Listed here are 11 crystals that contain magnesium together with their transverse speed of sound, bulk modulus and minimum optical phonon frequency. The values were computed with PET-OMat-S+D3(BJ) in UPET.

```json
[
  {"crystal": "CsMgSb (P4/nmm)", "transverse speed of sound (km/s)": 1.67, "bulk modulus (GPa)": 20.71, "min. optical phonon at Γ (cm⁻¹)": 53.8},
  {"crystal": "Mg2AsBr (R3m)", "transverse speed of sound (km/s)": 1.82, "bulk modulus (GPa)": 29.05, "min. optical phonon at Γ (cm⁻¹)": 42.6},
  {"crystal": "RbMgSb (P4/nmm)", "transverse speed of sound (km/s)": 1.86, "bulk modulus (GPa)": 23.51, "min. optical phonon at Γ (cm⁻¹)": 63.0},
  {"crystal": "Na2MgSe2 (Ibam)", "transverse speed of sound (km/s)": 1.87, "bulk modulus (GPa)": 28.13, "min. optical phonon at Γ (cm⁻¹)": 42.3},
  {"crystal": "MgTe2 (Pa-3)", "transverse speed of sound (km/s)": 2.18, "bulk modulus (GPa)": 44.75, "min. optical phonon at Γ (cm⁻¹)": 58.6},
  {"crystal": "MgZn4Se4S (R3m)", "transverse speed of sound (km/s)": 2.30, "bulk modulus (GPa)": 61.45, "min. optical phonon at Γ (cm⁻¹)": 33.1},
  {"crystal": "Mg6TeS5 (C2)", "transverse speed of sound (km/s)": 2.56, "bulk modulus (GPa)": 54.71, "min. optical phonon at Γ (cm⁻¹)": 71.8},
  {"crystal": "MgZnO2 (P3m1)", "transverse speed of sound (km/s)": 3.24, "bulk modulus (GPa)": 125.53, "min. optical phonon at Γ (cm⁻¹)": 129.6},
  {"crystal": "MgVO3 (Cmcm)", "transverse speed of sound (km/s)": 3.30, "bulk modulus (GPa)": 113.15, "min. optical phonon at Γ (cm⁻¹)": 76.9},
  {"crystal": "MgSnN2 (R-3m)", "transverse speed of sound (km/s)": 4.35, "bulk modulus (GPa)": 164.91, "min. optical phonon at Γ (cm⁻¹)": 198.5},
  {"crystal": "LiMg6InO8 (P4/mmm)", "transverse speed of sound (km/s)": 4.97, "bulk modulus (GPa)": 154.43, "min. optical phonon at Γ (cm⁻¹)": 134.7}
]
```

Of all entries, MgSnN2 has the highest minimum optical phonon frequency (198.5 cm⁻¹) and MgZn4Se4S the lowest (33.1 cm⁻¹). A higher transverse speed of sound mostly goes together with a higher minimum optical phonon frequency in this table. One departure from this concerns MgZn4Se4S and CsMgSb. Although the transverse speed of sound of MgZn4Se4S is higher, at 2.30 km/s against 1.67 km/s, its minimum optical phonon frequency is lower, at 33.1 cm⁻¹ against 53.8 cm⁻¹.